# Table of distance to the site's neighbours and change in volume per atom for lithium-doped crystals

The following table gives calculated values for 10 lithium-doped crystals: the distance to the site's neighbours and change in volume per atom, obtained with PBEsol in the unnamed plane-wave code.

```json
[
  {"crystal": "ScZnAlO4", "crystal structure": "R3m", "defect": "Li-doped, −3% biaxial strain in the (0001) plane, cell of 28 atoms", "mean distance to neighbours (Å)": 1.948, "change in volume (%)": -0.4},
  {"crystal": "GeO2", "crystal structure": "Pbcn", "defect": "Li-doped, cell of 24 atoms", "mean distance to neighbours (Å)": 1.989, "change in volume (%)": 1.6},
  {"crystal": "SiC", "crystal structure": "P3m1", "defect": "Li-doped, cell of 70 atoms", "mean distance to neighbours (Å)": 2.083, "change in volume (%)": 0.6},
  {"crystal": "PtS", "crystal structure": "P4_2/mmc", "defect": "Li-doped, cell of 32 atoms", "mean distance to neighbours (Å)": 2.359, "change in volume (%)": 0.2},
  {"crystal": "Ag2SeO4", "crystal structure": "Fddd", "defect": "Li-doped, cell of 28 atoms", "mean distance to neighbours (Å)": 2.418, "change in volume (%)": -2.0},
  {"crystal": "Cu2ZnSnSe4", "crystal structure": "I-4", "defect": "Li-doped, cell of 40 atoms", "mean distance to neighbours (Å)": 2.485, "change in volume (%)": -1.5},
  {"crystal": "InSb", "crystal structure": "zinc blende", "defect": "Li-doped, cell of 32 atoms", "mean distance to neighbours (Å)": 2.649, "change in volume (%)": -2.0},
  {"crystal": "Ru", "crystal structure": "hcp", "defect": "Li-doped, cell of 36 atoms", "mean distance to neighbours (Å)": 2.677, "change in volume (%)": -0.2},
  {"crystal": "Pb6Te2Se3S", "crystal structure": "P3m1", "defect": "Li-doped, cell of 36 atoms", "mean distance to neighbours (Å)": 2.955, "change in volume (%)": -1.9},
  {"crystal": "Pb5Te3Se2", "crystal structure": "R-3m", "defect": "Li-doped, cell of 30 atoms", "mean distance to neighbours (Å)": 2.974, "change in volume (%)": -2.1}
]
```

As a tendency, a larger change in volume per atom goes with a smaller distance to the site's neighbours. A few crystals may depart from it. Not every pair follows the tendency. Li-doped Ru has the larger change in volume per atom (-0.2 %, compared with -2.0 % for Li-doped Ag2SeO4), yet its distance to the site's neighbours is larger (2.677 Å, compared with 2.418 Å). Li-doped SiC and Li-doped ScZnAlO4 also go against the tendency. The change in volume per atom of Li-doped SiC is larger, 0.6 % compared with -0.4 %, but its distance to the site's neighbours is larger, with 2.083 Å against 1.948 Å for Li-doped ScZnAlO4.